# Calculated volume per atom, elastic constant C44 and elastic constant C33 for crystals that contain aluminium

Volume per atom, elastic constant C44 and elastic constant C33 of 9 crystals that contain aluminium, from PBE calculations in Quantum ESPRESSO 7.5.

| crystal | structure | volume per atom (Å³) | C44 (GPa) | C33 (GPa) |
|---|---|---|---|---|
| AlBN2 | P-4m2 | 8.19 | 208 | 500.87 |
| AlGaO3 | R32 | 9.43 | 97 | 380.31 |
| Sc2AlN3 | I4/mmm | 10.64 | 179 | 370.14 |
| YAlN2 | R-3m | 11.60 | 97 | 401.79 |
| Al2CuRh | P4/mmm | 13.46 | 101 | 184.68 |
| AlB2SbP2 | P3m1 | 16.99 | 66 | 248.67 |
| Al2GaP3 | P3m1 | 20.86 | 43 | 163.08 |
| Al2GaInP4 | P-4m2 | 22.11 | 54 | 114.14 |
| Al2GaAs2P | I-4m2 | 22.65 | 54 | 107.69 |

Al2GaAs2P tops the table in volume per atom with 22.65 Å³, and AlBN2 comes last with 8.19 Å³. On the whole, the larger the volume per atom, the lower the elastic constant C33. YAlN2 and AlGaO3 go against this. YAlN2 has the larger volume per atom (11.60 Å³ against 9.43 Å³) but a higher elastic constant C33 (401.79 GPa against 380.31 GPa). For the 4 crystals that contain phosphorus, the mean volume per atom is 20.65 Å³, compared with 10.66 Å³ for the rest.